We ran MACE-MPA-0 calculations in MACE 0.3.16 on 17 crystals that contain titanium, and what you see in the table are the resulting elastic constant C12, elastic constant C33, volume per atom and elastic constant C11.

```
crystal      structure  C12 (GPa)  C33 (GPa)  volume per atom (Å³)  C11 (GPa)
CaTiTeO2          P3m1         78        130                16.601      99.92
SrTiAl2O6       P4/mmm        133        352                10.130     326.07
TiNbSe4          P-4m2         76         75                21.441      93.08
TiAlNiRu          P4mm        136        288                13.525     293.11
TiTaNbN3          I4mm        290        442                10.456     407.93
MgTiB2O6           R-3        103        221                 9.445     335.26
ZrTi2NbN4         P4mm        248        430                10.728     436.68
K2TiSb2S6          P-3         32         44                26.703      66.64
Ti4WMo3C4N4       P3m1        200        541                10.156     487.49
Ti3Al2Mo3C4       P3m1        128        296                12.331     385.21
TiGe2SnO6          R3m        101        101                13.442     172.23
ZrTiMo4N6         P3m1        206        644                10.403     510.72
HfTi2N3         I4/mmm        194        419                10.445     471.72
TiNb2Co7Mo3        R3m        133        328                13.103     291.49
TiCu2W          P4/mmm        127        160                14.275     254.57
Ti2RuMo2        I4/mmm        127        429                15.485     410.47
ZrHfTiSiO8         I-4        206        266                10.600     331.72
```

Among these crystals, K2TiSb2S6 has the largest volume per atom, 26.703 Å³, while MgTiB2O6 has the smallest, 9.445 Å³. If you sort by elastic constant C11, the volume per atom mostly goes down, so a higher elastic constant C11 tends to come with a smaller volume per atom. If you compare ZrTi2NbN4 with SrTiAl2O6, it goes against the trend. ZrTi2NbN4 has the higher elastic constant C11 (436.68 GPa against 326.07 GPa), and still its volume per atom (10.728 Å³) is larger than that of SrTiAl2O6 (10.130 Å³). Take the 5 crystals that contain nitrogen. Their mean volume per atom is 10.438 Å³. For the remaining crystals it's 14.757 Å³.